Each row is one of 9 crystals of space group Amm2. The columns hold the effective hole mass and minimum direct gap. We calculated them in VASP 6.6.1 with mBJ. The crystal structures were relaxed beforehand with a different method, r2SCAN.

```json
[
  {"crystal": "LuHfAlO5", "hole mass (mₑ)": 2.87, "minimum direct gap (eV)": 5.4},
  {"crystal": "KScHf2O6", "hole mass (mₑ)": 2.06, "minimum direct gap (eV)": 4.8},
  {"crystal": "SrZr2PbO6", "hole mass (mₑ)": 1.81, "minimum direct gap (eV)": 4.8},
  {"crystal": "Sr2HfTiO6", "hole mass (mₑ)": 1.59, "minimum direct gap (eV)": 3.9},
  {"crystal": "CaHf2SnO6", "hole mass (mₑ)": 0.90, "minimum direct gap (eV)": 4.0},
  {"crystal": "Sr2TiPbO6", "hole mass (mₑ)": 0.70, "minimum direct gap (eV)": 2.8},
  {"crystal": "NbAlPb2O6", "hole mass (mₑ)": 0.60, "minimum direct gap (eV)": 1.9},
  {"crystal": "Sc2Al3GaN6", "hole mass (mₑ)": 0.51, "minimum direct gap (eV)": 2.8},
  {"crystal": "Zn2Cd2TeSeS2", "hole mass (mₑ)": 0.44, "minimum direct gap (eV)": 1.9}
]
```

The mean minimum direct gap is 4.5 eV for the 4 crystals that contain hafnium. It is 2.8 eV for all the others. Crystals with a larger minimum direct gap tend to have a larger effective hole mass as well. Take CaHf2SnO6 and Sr2HfTiO6. The minimum direct gap of CaHf2SnO6 is larger, 4.0 eV against 3.9 eV. But its effective hole mass is smaller, 0.90 mₑ against 1.59 mₑ.